## Calculated outward shift of the neighbours, gap between filled and empty levels and maximum shift of a host atom of point defects in crystals that contain titanium

This table holds calculated outward shift of the neighbours, gap between filled and empty levels and maximum shift of a host atom of 6 point defects in crystals that contain titanium. Method: PBEsol, program: VASP.

```
crystal     crystal structure                                      defect  mean outward shift of neighbours (Å)  gap between filled and empty levels (eV)  max. shift of a host atom (Å)
TiS2                    Fd-3m                Ti vacancy, cell of 23 atoms                                 0.049                                     0.000                          0.431
Ti4PbP6O24                R-3  Ti vacancy (site 2 of 2), cell of 34 atoms                                 0.266                                     0.000                          0.548
TiMnO3                    R3c         Mn-on-Ti antisite, cell of 40 atoms                                 0.070                                     0.086                          0.131
HfTiAl4O10               Amm2  Al vacancy (site 1 of 2), cell of 47 atoms                                 0.178                                     0.155                          0.268
MgTiS3                     Cm  Ti vacancy (site 1 of 2), cell of 29 atoms                                 0.015                                     0.182                          1.994
HfTiO4                     Pc         Ti-on-Hf antisite, cell of 24 atoms                                -0.046                                     2.769                          0.149
```

Of all crystals here, the Ti vacancy in Ti4PbP6O24 has the largest outward shift of the neighbours and the Ti-on-Hf antisite in HfTiO4 the smallest. Crystals with a larger outward shift of the neighbours mostly have a smaller gap between filled and empty levels. An exception: the Al vacancy in HfTiAl4O10 has a larger outward shift of the neighbours than the Ti vacancy in TiS2 (0.178 Å against 0.049 Å), while its gap between filled and empty levels is larger (0.155 eV against 0.000 eV).